Values of ionisation energy, band gap and surface energy for a set of films that contain indium

All values in the table come from PBE calculations in VASP 6.6.1, and they cover the ionisation energy, band gap and surface energy of 9 films that contain indium.

```
crystal	crystal structure	film	ionisation energy (eV)	band gap (eV)	surface energy (J/m²)
InAuAsCl(100)	Pmn2_1	8.1 Å	5.5	0.604	-0.01
Ga3InSb4(11-20)	R3m	8.9 Å	4.6	0.575	0.38
Ga2InAs3(11-20)	P3m1	8.4 Å	4.9	0.971	0.46
In3AsP2(100)	I-4m2	8.5 Å	5.1	1.012	0.52
In3SbP2(010)	Imm2	13.1 Å	4.6	0.392	0.57
AlInO3(010)	Cc	9.2 Å	6.6	2.022	1.16
InAlN2(100)	Pna2_1	5.8 Å	5.3	1.225	1.45
Al2GaInN4(010)	Cm	6.5 Å	5.6	1.552	1.62
YScInN3(11-20)	P3m1	6.7 Å	3.8	0.902	1.79
```

AlInO3(010) has the largest band gap in the table, at 2.022 eV, and In3SbP2(010) the smallest, at 0.392 eV. Broadly speaking, a crystal with a higher ionisation energy also has a larger band gap, but the pattern is not strict. Against this, InAuAsCl(100) has a higher ionisation energy than Ga2InAs3(11-20) (5.5 eV against 4.9 eV), while its band gap is smaller: 0.604 eV against 0.971 eV.